The change in volume per atom and distance to the site's neighbours shown here were calculated for 8 lead-doped crystals that contain magnesium with VASP 6.6.1 at the r2SCAN level.

| crystal | crystal structure | defect | change in volume (%) | mean distance to neighbours (Å) |
|---|---|---|---|---|
| MgCuP | Pnma | Pb-doped, cell of 24 atoms | 10.176 | 2.72 |
| Na2MgC2O6 | R-3 | Pb-doped, cell of 44 atoms | 3.824 | 2.61 |
| Mg3BN3 | P6_3/mmc | Pb-doped, cell of 42 atoms | 2.874 | 2.51 |
| MgZn2 | P6_3/mmc | Pb-doped, cell of 36 atoms | 2.145 | 3.13 |
| MgSc2S4 | spinel | Pb-doped, cell of 28 atoms | 2.145 | 2.77 |
| MgCu4Sn | F-43m | Pb-doped, cell of 24 atoms | 0.896 | 2.96 |
| MgNi2Sb | Heusler | Pb-doped, cell of 32 atoms | 0.758 | 2.74 |
| Mg | hcp | Pb-doped, cell of 36 atoms | 0.694 | 3.20 |

Pb-doped MgCuP and Pb-doped Mg mark the two ends of the range in change in volume per atom, with 10.176 % and 0.694 %. Most crystals with a larger distance to the site's neighbours have a smaller change in volume per atom, with some exceptions. Pb-doped MgZn2 and Pb-doped MgNi2Sb go against this. Pb-doped MgZn2 has the larger distance to the site's neighbours (3.13 Å against 2.74 Å), yet its change in volume per atom, 2.145 %, is larger than that of Pb-doped MgNi2Sb, 0.758 %. Similar distance to the site's neighbours does not mean similar change in volume per atom: Pb-doped MgCuP and Pb-doped MgNi2Sb have distances to the site's neighbours of 2.72 Å and 2.74 Å, yet changes in volume per atom of 10.176 % and 0.758 %.